Table of minimum direct gap, effective electron mass and effective hole mass for crystals that contain lanthanum

The table lists the minimum direct gap, effective electron mass and effective hole mass of 10 crystals that contain lanthanum, calculated with LDA in FLEUR MaX-R8.1. The geometries are those obtained from an earlier relaxation with PBE.

| crystal | structure | minimum direct gap (eV) | electron mass (mₑ) | hole mass (mₑ) |
|---|---|---|---|---|
| LaBeSbO | P4/nmm | 0.6 | 0.4 | 0.273 |
| Li3LaSbP | P3m1 | 0.9 | 0.4 | 0.306 |
| LaZnPO | P4/nmm | 0.5 | 0.2 | 0.397 |
| Li3LaAsP | P3m1 | 0.8 | 0.3 | 0.458 |
| KLaTeS | R3m | 2.1 | 0.7 | 0.605 |
| LaYGa2O6 | P4/mmm | 3.1 | 0.6 | 0.840 |
| LaLuAl2O6 | Imm2 | 4.4 | 1.0 | 0.990 |
| LaScAl2O6 | Imm2 | 3.6 | 1.7 | 1.076 |
| LaLuAl2O6 | I-42m | 3.8 | 0.7 | 1.090 |
| La4N3F3 | P2/m | 1.0 | 0.6 | 1.583 |

At the upper end of the range of minimum direct gap lies LaLuAl2O6 (Imm2) with 4.4 eV. At the lower end lies LaZnPO with 0.5 eV. For most crystals in the table, a larger minimum direct gap is accompanied by a larger effective electron mass.

One deviation is found for Li3LaAsP and LaBeSbO. The minimum direct gap is 0.8 eV for Li3LaAsP and 0.6 eV for LaBeSbO, while the effective electron mass is 0.3 mₑ and 0.4 mₑ, so the effective electron mass of Li3LaAsP is smaller despite its larger minimum direct gap. When the table is divided into the 3 crystals that contain aluminium and the rest, mean values of the minimum direct gap of 3.9 eV and 1.3 eV are found.